**Films that contain gallium: calculated ionisation energy and minimum direct gap**

In what follows, 6 films that contain gallium are compared by their ionisation energy and minimum direct gap, all calculated with vdW-DF2 in SIESTA 5.4.2. The crystal structures had been relaxed with r2SCAN before these calculations.

\begin{tabular}{lrrrr}
\hline
crystal & crystal structure & film & ionisation energy (eV) & minimum direct gap (eV) \\
\hline
Al4GaSb5(100) & Imm2 & 6.5 Å & 4.88 & 0.51 \\
GaIn2SbAs2(100) & Imm2 & 8.6 Å & 4.95 & 0.84 \\
GaCuSe2(110) & I-42d & 7.9 Å & 5.31 & 1.21 \\
AlGa2As2P(010) & Imm2 & 5.9 Å & 5.31 & 0.76 \\
LiGaSe2(110) & I-42d & 10.4 Å & 6.08 & 2.33 \\
ScAl2GaO6(10-10) & P-3m1 & 8.2 Å & 6.47 & 2.42 \\
\hline
\end{tabular}

In general, a larger minimum direct gap goes together with a higher ionisation energy, though not in every case. Against this tendency, GaIn2SbAs2(100) has a larger minimum direct gap than AlGa2As2P(010) (0.84 eV against 0.76 eV) but a lower ionisation energy (4.95 eV against 5.31 eV). With 6.47 eV, ScAl2GaO6(10-10) has the highest ionisation energy in the table, and Al4GaSb5(100) has the lowest, at 4.88 eV.